Overview of band gap and maximum zone-centre phonon frequency without LO shift in crystals of space group R3

Values of band gap and maximum zone-centre phonon frequency without LO shift were calculated for 19 crystals of space group R3 using PBEsol in VASP 6.6.1 and are tabulated here.

| crystal | band gap (eV) | max. phonon at Γ, no LO shift (cm⁻¹) |
|---|---|---|
| KHgAs3O6 | 1.48 | 812.3 |
| Co3IrSi3Ge | 0.00 | 409.3 |
| Hf3Sn3N8 | 1.11 | 780.5 |
| Co4SiGe3 | 0.00 | 397.0 |
| Na2ZrMoO6 | 2.02 | 883.3 |
| MgTiIn2S6 | 0.94 | 343.3 |
| NaLiZrMoO6 | 2.40 | 875.0 |
| Al2Te3 | 0.68 | 393.2 |
| KLiNb2O6 | 2.68 | 904.5 |
| Mg2Zn3CdO6 | 1.19 | 584.9 |
| AlGa3Se6 | 0.00 | 284.0 |
| In3BiO6 | 1.74 | 573.3 |
| Co3IrSi4 | 0.00 | 436.2 |
| TiZn2GeO6 | 2.56 | 743.3 |
| Al5InN6 | 2.90 | 737.0 |
| ScFeBi2O6 | 0.83 | 633.2 |
| MgTiAs2S6 | 0.98 | 356.0 |
| Al2Ga3InP6 | 1.29 | 447.2 |
| AlGa4InP6 | 1.24 | 436.5 |

As a rule, the maximum zone-centre phonon frequency without LO shift rises as the band gap rises, although individual crystals deviate. Compare In3BiO6 and Hf3Sn3N8: the band gap is 1.74 eV for In3BiO6 and 1.11 eV for Hf3Sn3N8, so In3BiO6 has the larger band gap. Its maximum zone-centre phonon frequency without LO shift is nevertheless lower, at 573.3 cm⁻¹ against 780.5 cm⁻¹. The tendency also fails for MgTiIn2S6 relative to Co3IrSi4. The band gap of MgTiIn2S6 is larger (0.94 eV compared with 0.00 eV), whereas its maximum zone-centre phonon frequency without LO shift is lower, with 343.3 cm⁻¹ compared with 436.2 cm⁻¹. Averaged over the 8 crystals that contain oxygen, the maximum zone-centre phonon frequency without LO shift is 751.2 cm⁻¹. For the rest of the table the mean is 456.4 cm⁻¹.